The table lists the calculated density, formation energy and mean nearest-neighbour distance of 11 crystals that contain copper, obtained at the PBEsol level with VASP 6.6.1. Unlike the other columns, the mean atomic mass required no calculation beyond the formula.

| crystal | density (g/cm³) | mean atomic mass (u) | formation energy (eV/atom) | mean nearest-neighbour distance (Å) |
|---|---|---|---|---|
| CuSiO3 (R32) | 5.3 | 27.9 | -1.764 | 1.83 |
| ZnCu2SnO4 (I-4) | 6.1 | 46.9 | -0.965 | 2.00 |
| ZnCu2SnSe2S2 (P1) | 5.3 | 66.7 | -0.426 | 2.33 |
| Ga2CuAgSe4 (Aem2) | 5.6 | 78.3 | -0.393 | 2.40 |
| Cu2ZnSnSe4 (I-4) | 5.7 | 78.4 | -0.369 | 2.42 |
| GaCuTe2 (R3m) | 6.0 | 97.1 | -0.189 | 2.55 |
| GaCu6Ge (Pmm2) | 9.0 | 65.5 | -0.083 | 2.56 |
| NiCu5Sn2 (Pmm2) | 9.4 | 76.7 | -0.057 | 2.59 |
| CuAsSe2 (P-4m2) | 5.5 | 74.1 | 0.005 | 2.46 |
| NiCuAuSn (F-43m) | 12.1 | 109.5 | 0.048 | 2.70 |
| TiNbCu4 (F-43m) | 8.2 | 65.8 | 0.051 | 2.55 |

Where the density was higher, the mean nearest-neighbour distance was usually larger too. The tendency did not hold for ZnCu2SnO4 and CuAsSe2. Although ZnCu2SnO4 had the higher density, 6.1 g/cm³ against 5.5 g/cm³, its mean nearest-neighbour distance was smaller (2.00 Å against 2.46 Å). Averaged over the 4 crystals that contain selenium, the density came to 5.5 g/cm³. For the others it was 8.0 g/cm³.